Results: minimum direct gap, ionisation energy and electron affinity for single layers

The table below lists the minimum direct gap, ionisation energy and electron affinity of 8 single layers, which I calculated with SCAN in VASP 6.6.1. I did not relax the structures with the method used for these numbers. They were relaxed with PBEsol first.

```json
[
  {"crystal": "SnSe", "minimum direct gap (eV)": 0.9, "ionisation energy (eV)": 4.226, "electron affinity (eV)": 3.326},
  {"crystal": "SnS", "minimum direct gap (eV)": 1.6, "ionisation energy (eV)": 4.590, "electron affinity (eV)": 2.987},
  {"crystal": "BSb", "minimum direct gap (eV)": 0.4, "ionisation energy (eV)": 4.593, "electron affinity (eV)": 4.167},
  {"crystal": "WMoTe4", "minimum direct gap (eV)": 1.3, "ionisation energy (eV)": 4.869, "electron affinity (eV)": 3.591},
  {"crystal": "BAs", "minimum direct gap (eV)": 1.0, "ionisation energy (eV)": 5.085, "electron affinity (eV)": 4.094},
  {"crystal": "BiSb3Te6", "minimum direct gap (eV)": 0.9, "ionisation energy (eV)": 5.138, "electron affinity (eV)": 4.320},
  {"crystal": "BN", "minimum direct gap (eV)": 5.3, "ionisation energy (eV)": 6.060, "electron affinity (eV)": 0.835},
  {"crystal": "PbI2", "minimum direct gap (eV)": 3.2, "ionisation energy (eV)": 6.574, "electron affinity (eV)": 3.730}
]
```

As a rule in this table, a larger minimum direct gap goes together with a smaller electron affinity. PbI2 and SnSe go against this. PbI2 has the larger minimum direct gap of the two, 3.2 eV compared with 0.9 eV, but its electron affinity, 3.730 eV, is larger than the 3.326 eV of SnSe.